**Computed values of density and volume per atom for crystals that contain nitrogen**

The table lists the density and volume per atom of 15 crystals that contain nitrogen, calculated with PBE in VASP. The mean atomic mass is not a result of the calculations. It follows from the chemical formula. Densities obtained with PBE are usually slightly lower than measured, since the calculated volumes are slightly larger.

```
crystal	density (g/cm³)	mean atomic mass (u)	volume per atom (Å³)
B5PN4 (R3m)	3.357	14.1	6.98
Al3GaIn2P5N (P31m)	3.740	45.8	20.32
ScAl2Ga3N6 (P3m1)	4.578	32.7	11.85
Sc4GaN5 (I4/mmm)	4.714	32.0	11.26
Y2Sc3AlN6 (C2)	4.782	35.3	12.26
Sn3P2N2 (Pm)	5.088	63.7	20.80
In2PN (R3m)	5.428	68.7	21.00
YAlIn2N4 (P3m1)	5.461	50.2	15.26
Ti5NbN6 (P-3m1)	5.882	34.7	9.79
ScAlIn2N4 (Pmmm)	6.372	44.7	11.65
Hf3Nb5C2N6 (Amm2)	10.164	69.3	11.31
Ta2NbCN2 (Cm)	11.610	82.5	11.80
TiTa2WC2N2 (P3m1)	12.338	80.7	10.86
RuWN (P4/nmm)	14.219	99.6	11.64
TaW5N6 (Pm)	15.653	98.7	10.47
```

TaW5N6 has the highest density in the table, 15.653 g/cm³. The lowest value, 3.357 g/cm³, belongs to B5PN4. The table shows a tendency for the mean atomic mass to rise with the density. Although Ti5NbN6 has a higher density than Al3GaIn2P5N (5.882 g/cm³ and 3.740 g/cm³), its mean atomic mass of 34.7 u is lower than the 45.8 u of Al3GaIn2P5N. Although its atoms are heavier, Al3GaIn2P5N is the less dense of the two because they occupy more space, with a volume per atom of 20.32 Å³ against 9.79 Å³ for Ti5NbN6. Another exception concerns ScAlIn2N4 and Sn3P2N2. The density of ScAlIn2N4, 6.372 g/cm³, is higher than that of Sn3P2N2, 5.088 g/cm³, yet the mean atomic mass of ScAlIn2N4, 44.7 u, is lower than that of Sn3P2N2, 63.7 u. Density is the ratio of mean atomic mass to volume per atom, so the larger volume per atom of Sn3P2N2 (20.80 Å³, against 11.65 Å³ for ScAlIn2N4) makes it the less dense crystal in spite of its heavier atoms. Averaged over the 3 crystals that contain tungsten, the density is 14.070 g/cm³. Over the other crystals it is 5.931 g/cm³.